The outward shift of the neighbours and maximum shift of a host atom of point defects in crystals that contain gallium

Calculations with PBEsol, run in VASP, supply the outward shift of the neighbours and maximum shift of a host atom of the 9 point defects in crystals that contain gallium in the table.

| crystal | crystal structure | defect | mean outward shift of neighbours (Å) | max. shift of a host atom (Å) |
|---|---|---|---|---|
| Al2GaN3 | P3m1 | N vacancy (next to 1 Al and 3 Ga), cell of 23 atoms | -0.07 | 0.08 |
| GaAs | zinc blende | Ga vacancy, cell of 31 atoms | -0.28 | 0.28 |
| Ga2Rh5As | Pbam | Rh-on-Ga antisite, cell of 32 atoms | 0.01 | 0.11 |
| AlGaIn2O6 | P-6m2 | Ga-on-In antisite, cell of 30 atoms | -0.13 | 0.13 |
| AlGa2InO6 | R3 | Al-on-Ga antisite (site 1 of 2), cell of 40 atoms | -0.05 | 0.06 |
| Al2GaInP4 | R3m | Ga vacancy, cell of 31 atoms | -0.07 | 0.13 |
| GaIn2Sb3 | P3m1 | In-on-Ga antisite, cell of 24 atoms | 0.11 | 0.14 |
| GaAlN2 | Cm | N vacancy (site 1 of 6), cell of 35 atoms | -0.09 | 0.13 |
| ScAl2Ga3N6 | Cm | Al vacancy (site 1 of 2), cell of 35 atoms | 0.23 | 0.25 |

We find no clear connection between the outward shift of the neighbours and the maximum shift of a host atom among these crystals.